## Computed outward shift of the neighbours and maximum shift of a host atom of selected point defects in crystals that contain arsenic

We calculated the outward shift of the neighbours and maximum shift of a host atom of 12 point defects in crystals that contain arsenic with LDA in the unnamed plane-wave code, and the table summarizes the results.

```
crystal      crystal structure                                                defect  mean outward shift of neighbours (Å)  max. shift of a host atom (Å)
Ga6As3P2N                   Cm      P-on-As antisite (site 1 of 3), cell of 36 atoms                                -0.060                          0.062
Ga2In3As2P3               Imm2      Ga-on-P antisite (site 2 of 3), cell of 30 atoms                                 0.043                          0.072
NaFeAs                  P4/nmm                          Na vacancy, cell of 23 atoms                                -0.011                          0.098
MgBe2As2                 P-3m1                          Be vacancy, cell of 44 atoms                                 0.023                          0.121
CuGeAs            half-Heusler                          Cu vacancy, cell of 23 atoms                                -0.120                          0.201
Ga5AsP2N2                  R3m             P vacancy (site 2 of 2), cell of 39 atoms                                -0.186                          0.270
Al2AsP                     R3m   Al vacancy (next to 3 As and 1 P), cell of 51 atoms                                -0.283                          0.334
Al3Ga3Sb5As                 Cm            Al vacancy (site 3 of 3), cell of 23 atoms                                -0.332                          0.401
Al3GaIn2As6               C2/m                          In vacancy, cell of 35 atoms                                -0.069                          0.451
Ga2BiAs                    R3m  Ga vacancy (next to 1 As and 3 Bi), cell of 27 atoms                                -0.415                          0.464
Ga2AsP                     R3m             P vacancy (site 1 of 2), cell of 31 atoms                                -0.131                          0.554
AlGaBiAs                   R3m                          Ga vacancy, cell of 27 atoms                                -0.238                          0.720
```

Crystals with a larger outward shift of the neighbours mostly have a smaller maximum shift of a host atom, though this is a tendency and not a strict rule. The In vacancy in Al3GaIn2As6 and the P vacancy in Ga5AsP2N2 go against this trend. The In vacancy in Al3GaIn2As6 has the larger outward shift of the neighbours of the two (-0.069 Å against -0.186 Å), yet its maximum shift of a host atom (0.451 Å) is larger than that of the P vacancy in Ga5AsP2N2 (0.270 Å).

The P vacancy in Ga2AsP and the Al vacancy in Al2AsP do not follow the tendency either. Although the outward shift of the neighbours of the P vacancy in Ga2AsP is larger (-0.131 Å versus -0.283 Å), the P vacancy in Ga2AsP has a maximum shift of a host atom that is larger than that of the Al vacancy in Al2AsP, 0.554 Å versus 0.334 Å. The outward shift of the neighbours is largest for the Ga-on-P antisite in Ga2In3As2P3 (0.043 Å) and smallest for the Ga vacancy in Ga2BiAs (-0.415 Å).